This table collects PBEsol results for the Fermi velocity and density of states near the Fermi level of 7 elemental crystals. I performed the calculations with Elk. The structures used here had been relaxed beforehand with LDA, a different method.

```
crystal,structure,mean Fermi velocity (×10⁵ m/s),DOS within 0.2 eV of the Fermi level (states/eV per atom)
W,bcc,8.2,0.5
Mo,fcc,5.7,1.2
Fe,bcc,4.4,0.9
Mo,bcc,8.2,0.6
Ni,bcc,2.9,1.8
Mo,P6/mmm,4.3,1.3
Mo,hcp,5.2,1.3
```

At the upper end of the density of states near the Fermi level values lies Ni with 1.8 states/eV per atom. At the lower end lies W with 0.5 states/eV per atom. As a rule, though not without exceptions, the crystals with a higher density of states near the Fermi level are those whose Fermi velocity is lower. An exception: Mo (fcc) has a higher density of states near the Fermi level than Fe (1.2 states/eV per atom against 0.9 states/eV per atom), yet its Fermi velocity of 5.7 ×10⁵ m/s is higher than the 4.4 ×10⁵ m/s of Fe.